## Crystals of space group P-6m2 that contain tin, elastic constant C33, elastic constant C44 and mean nearest-neighbour distance

Values for elastic constant C33, elastic constant C44 and mean nearest-neighbour distance of 16 crystals of space group P-6m2 that contain tin come from PBEsol calculations run in the unnamed code.

```
crystal	C33 (GPa)	C44 (GPa)	mean nearest-neighbour distance (Å)
Ti4InSnC2	271.0	101	2.33
InNi6Sn	328.4	61	2.52
Ni3Cu3Sn2	271.1	60	2.56
In2Ni3Sn	237.8	58	2.60
InCu2Sn	151.2	57	2.58
InCu6Sn	227.7	56	2.59
AgPd2Sn	181.9	52	2.68
Cu3Pd3Sn2	253.7	51	2.68
Cu3Ag3Sn2	169.7	44	2.77
CuAuSn2	169.9	43	2.64
Ti12GaIn2Sn	236.4	42	2.85
InAg6Sn	166.2	35	2.91
AgAu2Sn	148.4	28	2.75
SrGeSn	53.8	22	2.98
RbSn2AsBr2	61.8	19	3.11
AgSn3	102.2	10	3.04
```

Where the mean nearest-neighbour distance is larger, the elastic constant C44 is mostly lower. Compare Ti12GaIn2Sn and AgAu2Sn: the mean nearest-neighbour distance of Ti12GaIn2Sn is larger (2.85 Å against 2.75 Å), while its elastic constant C44 is higher (42 GPa against 28 GPa). The highest elastic constant C44 belongs to Ti4InSnC2 (101 GPa) and the lowest to AgSn3 (10 GPa). Averaged over the 7 crystals that contain indium, the elastic constant C44 is 59 GPa, against 37 GPa for the rest.